### Computed values: mean nearest-neighbour distance and ionisation energy of sheets that contain molybdenum

Below you will find 10 sheets that contain molybdenum. Their mean nearest-neighbour distance and ionisation energy were calculated with LDA, and VASP was the program used.

```
crystal,form,mean nearest-neighbour distance (Å),ionisation energy (eV)
MoO3,single layer,1.750,8.738
Mo2SeS3,single layer,2.399,5.971
Mo2TeSe2S,single layer,2.478,5.483
W3MoS8,single layer,2.388,5.988
MoS2,4 layers,2.383,5.459
WMoSeS3,single layer,2.403,5.866
WMoO4,single layer,2.014,6.791
Mo2TeSe3,single layer,2.532,5.400
MoSe2,"turned 180°, Se over a hollow",2.507,5.377
WMo3S8,single layer,2.383,6.098
```

Looking down the column, Mo2TeSe3 has the largest mean nearest-neighbour distance in the table (2.532 Å), while MoO3 has the smallest (1.750 Å). One trend stands out: when the mean nearest-neighbour distance is larger, the ionisation energy is in most cases lower. Looking closely, Mo2SeS3 and MoS2 do not fit the pattern. The mean nearest-neighbour distance is 2.399 Å for Mo2SeS3 and 2.383 Å for MoS2, while the ionisation energy is 5.971 eV for Mo2SeS3 and 5.459 eV for MoS2, so the ionisation energy of Mo2SeS3 is higher.